Computed electron affinity, ionisation energy and band gap across single layers

The table lists electron affinity, ionisation energy and band gap for 9 single layers. All values were obtained from PBEsol calculations in PySCF. Crystal structures were relaxed beforehand with r2SCAN.

| crystal | electron affinity (eV) | ionisation energy (eV) | band gap (eV) |
|---|---|---|---|
| Sb2AsPS8 | 4.522 | 5.42 | 0.895 |
| Sb2AsPSe8 | 4.653 | 5.16 | 0.508 |
| Sb2AsPO8 | 2.877 | 6.57 | 3.697 |
| Pt2SnS6 | 4.548 | 6.10 | 1.550 |
| Hf4Te3SeS4 | 4.930 | 5.09 | 0.162 |
| Pt2SnTe6 | 4.375 | 4.73 | 0.358 |
| Hf2TeSeS2 | 5.008 | 5.47 | 0.464 |
| HfSnS4 | 6.436 | 6.74 | 0.304 |
| WTe2 | 3.781 | 4.80 | 1.022 |

Where the electron affinity is larger, the band gap is usually smaller. For Sb2AsPSe8 and Pt2SnTe6, the trend is reversed: 4.653 eV against 4.375 eV in electron affinity, but 0.508 eV against 0.358 eV in band gap, so the band gap of Sb2AsPSe8 is larger. Electron affinities range from 2.877 eV for Sb2AsPO8 to 6.436 eV for HfSnS4. Among the 3 crystals that contain hafnium, the mean electron affinity is 5.458 eV. For all others it is 4.126 eV.